**Results for films that contain cobalt: mean nearest-neighbour distance and surface energy**

MEAM calculations in LAMMPS 22 Jul 2025 give the mean nearest-neighbour distance and surface energy shown below for 20 films that contain cobalt.

| crystal | crystal structure | film | mean nearest-neighbour distance (Å) | surface energy (J/m²) |
|---|---|---|---|---|
| CoPt(110) | P4/mmm | 5.7 Å | 2.615 | 2.41 |
| CoPd(11-20) | R-3m | 8.0 Å | 2.561 | 2.04 |
| Co3Pd2(001) | C2/m | 12.3 Å | 2.542 | 2.19 |
| CoCu2(001) | I4/mmm | 16.9 Å | 2.515 | 1.39 |
| Co3Cu2(001) | Immm | 19.0 Å | 2.472 | 1.54 |
| Fe4Co(001) | I4/mmm | 21.4 Å | 2.469 | 2.52 |
| CoNi2(100) | C2/m | 6.0 Å | 2.459 | 1.70 |
| Co6Pd(100) | C2/m | 12.6 Å | 2.458 | 2.13 |
| Mn2CoNi(110) | P4/mmm | 8.1 Å | 2.449 | 1.08 |
| FeCo4(001) | Immm | 12.6 Å | 2.441 | 2.06 |
| CoCu(11-20) | WC type | 8.6 Å | 2.439 | 1.69 |
| FeCo2Ni2(110) | I4/mmm | 7.0 Å | 2.438 | 2.14 |
| Fe2CoNi(100) | I4/mmm | 7.3 Å | 2.432 | 2.16 |
| Fe3Co(010) | Cmmm | 5.9 Å | 2.431 | 2.30 |
| FeCo3(110) | P4/mmm | 5.3 Å | 2.423 | 2.28 |
| MnFe2Co(110) | P4mm | 6.0 Å | 2.411 | 2.05 |
| Co2Cu(10-10) | P-3m1 | 4.3 Å | 2.401 | 1.80 |
| FeCo(001) | P2/c | 5.7 Å | 2.392 | 2.37 |
| AlCo(001) | P2_13 | 9.1 Å | 2.329 | 1.69 |
| Al2CoNi(001) | P2_1 | 4.6 Å | 2.294 | 1.44 |

With 2.615 Å, CoPt(110) tops the table in mean nearest-neighbour distance. At the bottom is Al2CoNi(001), with 2.294 Å. Across these crystals, the mean nearest-neighbour distance says little about the surface energy.